### Results for crystals with the rock-salt structure: lattice parameter a and density of states near the Fermi level

Each of the 16 crystals with the rock-salt structure in the table was calculated with LDA in CP2K, and the columns give the resulting lattice parameter a and density of states near the Fermi level.

| crystal | a (Å) | DOS within 0.2 eV of the Fermi level (states/eV per atom) |
|---|---|---|
| ScN | 4.431 | 0.035 |
| SnC | 4.697 | 0.419 |
| ZrB | 4.829 | 0.566 |
| ZnS | 4.979 | 0.261 |
| TiSi | 4.990 | 0.289 |
| CuSe | 5.024 | 0.472 |
| VSe | 5.142 | 1.657 |
| NiSb | 5.154 | 0.625 |
| ZrSi | 5.301 | 0.238 |
| NiI | 5.331 | 0.723 |
| InP | 5.430 | 0.521 |
| SnP | 5.474 | 0.298 |
| ZnTe | 5.631 | 0.492 |
| YAs | 5.692 | 0.115 |
| ZrSb | 5.739 | 0.606 |
| HgTe | 5.979 | 0.549 |

No clear tendency links the lattice parameter a of these crystals to their density of states near the Fermi level. The density of states near the Fermi level ranges from 0.035 states/eV per atom for ScN to 1.657 states/eV per atom for VSe. The density of states near the Fermi level of VSe is 1.657 states/eV per atom and that of NiSb is 0.625 states/eV per atom, although their lattice parameter a is nearly the same: 5.142 Å against 5.154 Å.